# Tabulated gap between filled and empty levels and defect formation energy for point defects in crystals that contain chlorine

For 16 point defects in crystals that contain chlorine, the gap between filled and empty levels and defect formation energy were calculated with PBE in VASP 6.6.1, and the results are collected in the following table.

```
crystal	crystal structure	defect	gap between filled and empty levels (eV)	defect formation energy (eV)
KSn2Cl5	I4/mcm	Cl vacancy (1-fold site), cell of 31 atoms	0.47	2.7
CsRbZrCl6	F-43m	Rb vacancy, cell of 35 atoms	0.00	5.2
CsMgCl3	P6_3/mmc	Cs interstitial, cell of 31 atoms	0.37	2.6
LiAgCl2	P3m1	Cl-on-Li antisite, cell of 36 atoms	0.16	4.1
Li4BrCl3	Cmmm	Br vacancy, cell of 31 atoms	0.62	4.0
Na2Li4CdCl8	I4/mmm	F interstitial, cell of 31 atoms	0.00	-0.9
GaAgSbCl	R3m	Ag interstitial, cell of 29 atoms	0.00	1.1
Li5CuCl6	P3m1	Cl vacancy (site 4 of 6), cell of 35 atoms	0.55	4.2
Tl3Br2Cl	P-6m2	Tl interstitial, −2.4% biaxial strain in the (0001) plane, cell of 25 atoms	0.00	1.2
Na4Li2MnCl8	I4/mmm	Na-on-Li antisite, cell of 30 atoms	2.39	-0.2
Cs2PtCl6	Fm-3m	Pt vacancy, cell of 35 atoms	0.60	4.6
LaCl3	P6_3/m	La vacancy, cell of 23 atoms	0.00	12.6
LuBi2ClO4	P4/mmm	Cl vacancy, cell of 31 atoms	0.00	3.0
Li6ZnCl8	Fm-3m	Cl vacancy (6-fold site), cell of 29 atoms	0.00	4.5
LiCl	rock salt	Cl vacancy, cell of 53 atoms	0.81	0.8
KLaCl4	R-3m	Cl vacancy (4-fold site), cell of 23 atoms	0.02	4.1
```

For these crystals, knowledge of the gap between filled and empty levels gives no clear indication of the defect formation energy.